Below are the formation energy and mean nearest-neighbour distance of 11 crystals that contain antimony. All values come from r2SCAN calculations run in the unnamed plane-wave code.

| crystal | formation energy (eV/atom) | mean nearest-neighbour distance (Å) |
|---|---|---|
| NaLuRhSb (P4_222) | −0.468 | 2.90 |
| GaIn2Sb3 (P3m1) | −0.220 | 2.75 |
| AlGaIn3Sb5 (R3m) | −0.226 | 2.74 |
| In3SbAsP (Imm2) | −0.301 | 2.65 |
| Li2Sb2Se3S (Pm) | −0.708 | 2.60 |
| Na3SbS4 (I-43m) | −0.953 | 2.57 |
| Ga3In3Sb2As2P2 (Pmm2) | −0.303 | 2.53 |
| V3Sb (Pm-3n) | −0.279 | 2.52 |
| Al4SbPS3 (P-6m2) | −0.434 | 2.44 |
| GaB2Sb2As (P3m1) | 0.279 | 2.25 |
| CaSbO3 (cubic perovskite) | −1.934 | 2.24 |

The formation energy ranges from −1.934 eV/atom for CaSbO3 to 0.279 eV/atom for GaB2Sb2As. Sorting by mean nearest-neighbour distance does not produce any recognizable order in the formation energy. Crystals that contain gallium, 4 in total, average −0.117 eV/atom in formation energy, compared with −0.725 eV/atom for the remaining ones. Some of these crystals exist only on paper. Calculations of this kind do not tell whether all of them can be made.